# Young's modulus and Poisson's ratio across crystals that contain aluminium

Here are 10 crystals that contain aluminium with their Young's modulus and Poisson's ratio. The values come from PET-OMAD-S calculations run in UPET 0.3.1.

| crystal | Young's modulus (GPa) | Poisson's ratio |
|---|---|---|
| AlNiCu2 (P2/m) | 148 | 0.34 |
| TiAlN (I-4m2) | 169 | 0.33 |
| AlCuTe2 (I-42d) | 57 | 0.33 |
| Al4BiP3 (Amm2) | 82 | 0.30 |
| Al3Ga3Sb5P (Cm) | 73 | 0.27 |
| Al4Sb3As (I-42m) | 77 | 0.26 |
| La3YAl8 (P-4m2) | 94 | 0.26 |
| Ti4Al3In (Cmmm) | 157 | 0.26 |
| GaAl3N4 (Pm) | 276 | 0.26 |
| SrAl2Bi2 (P6_3/mmc) | 58 | 0.25 |

AlNiCu2 has the highest Poisson's ratio in the table (0.34), and SrAl2Bi2 has the lowest Poisson's ratio (0.25). There's no clear trend linking the Poisson's ratio to the Young's modulus among these crystals. A similar Young's modulus doesn't mean a similar Poisson's ratio here. AlCuTe2 and SrAl2Bi2 have 57 GPa and 58 GPa, but 0.33 and 0.25.